Crystals that contain lanthanum: shear modulus, maximum zone-centre phonon frequency without LO shift and linear thermal expansion coefficient at 300 K

Let's start with the table. It has 16 crystals that contain lanthanum, and the shear modulus, maximum zone-centre phonon frequency without LO shift and linear thermal expansion coefficient at 300 K for each come from calculations with PBEsol in VASP 6.6.1.

```
crystal    structure  shear modulus (GPa)  max. phonon at Γ, no LO shift (cm⁻¹)  linear thermal expansion at 300 K (×10⁻⁶/K)
LaI3          P6_3/m                   13                                 121.6                                         21.8
LaPd            Cmcm                   20                                 125.2                                         11.9
KLaS2           R-3m                   24                                 238.1                                         15.8
LaTl3     Cu3Au type                   25                                 114.5                                         18.9
LaAgSb2       P4/nmm                   36                                 160.5                                         13.7
KLaO2           R-3m                   38                                 413.1                                         14.2
LaGe            Pnma                   41                                 176.3                                         10.7
La2O3           R-3c                   42                                 509.4                                          7.6
La2O3          P-3m1                   44                                 438.9                                         12.5
La3AlN         Pm-3m                   45                                 323.8                                          7.2
LaAl2    cubic Laves                   49                                 329.5                                         11.4
La2SeO2        P-3m1                   51                                 386.7                                          9.5
La2SO2         P-3m1                   53                                 403.7                                          9.0
LaRu2P2       I4/mmm                   76                                 388.6                                          7.4
LaFe2P2       I4/mmm                   85                                 432.9                                          7.8
LaB2C2        P4/mbm                  122                                1301.6                                          4.8
```

For shear modulus, the two ends are LaB2C2 at 122 GPa and LaI3 at 13 GPa. There's a tendency here in the other direction. Where the shear modulus is higher, the linear thermal expansion coefficient at 300 K is usually smaller. Not every crystal fits, though. KLaO2 has a shear modulus of 38 GPa against 20 GPa for LaPd, but its linear thermal expansion coefficient at 300 K, at 14.2 ×10⁻⁶/K, is larger than the 11.9 ×10⁻⁶/K of LaPd.